# Table of density and volume per atom for crystals of space group I4/m

Listed are 7 crystals of space group I4/m with their density and volume per atom, as calculated in the unnamed plane-wave code with PBEsol. The mean atomic mass was derived from the formula alone.

```json
[
  {"crystal": "YSc4N5", "mean atomic mass (u)": 33.9, "density (g/cm³)": 4.765, "volume per atom (Å³)": 11.805},
  {"crystal": "ZrTi4N5", "mean atomic mass (u)": 35.3, "density (g/cm³)": 5.944, "volume per atom (Å³)": 9.853},
  {"crystal": "Sr2HfRuO6", "mean atomic mass (u)": 55.1, "density (g/cm³)": 7.208, "volume per atom (Å³)": 12.689},
  {"crystal": "BaCa4", "mean atomic mass (u)": 59.5, "density (g/cm³)": 2.252, "volume per atom (Å³)": 43.899},
  {"crystal": "MgMoPb2O6", "mean atomic mass (u)": 63.1, "density (g/cm³)": 8.409, "volume per atom (Å³)": 12.453},
  {"crystal": "CaWPb2O6", "mean atomic mass (u)": 73.4, "density (g/cm³)": 8.788, "volume per atom (Å³)": 13.876},
  {"crystal": "ZrTa4", "mean atomic mass (u)": 163.0, "density (g/cm³)": 14.633, "volume per atom (Å³)": 18.498}
]
```

In most pairs of crystals, the one with the higher mean atomic mass also had the higher density. The comparison of BaCa4 with ZrTi4N5 ran the other way. With 59.5 u against 35.3 u, BaCa4 had the higher mean atomic mass, yet its density of 2.252 g/cm³ was lower than the 5.944 g/cm³ of ZrTi4N5. Compared with ZrTi4N5, the crystal BaCa4 had the heavier atoms and still the lower density. This followed from density being mean atomic mass over volume per atom: the atoms of BaCa4 took up 43.899 Å³ each and those of ZrTi4N5 9.853 Å³. The highest density was found for ZrTa4, at 14.633 g/cm³. The lowest density was that of BaCa4, at 2.252 g/cm³.

Calculations of this kind do not show whether all of these crystals can be made, and some of them exist only on paper.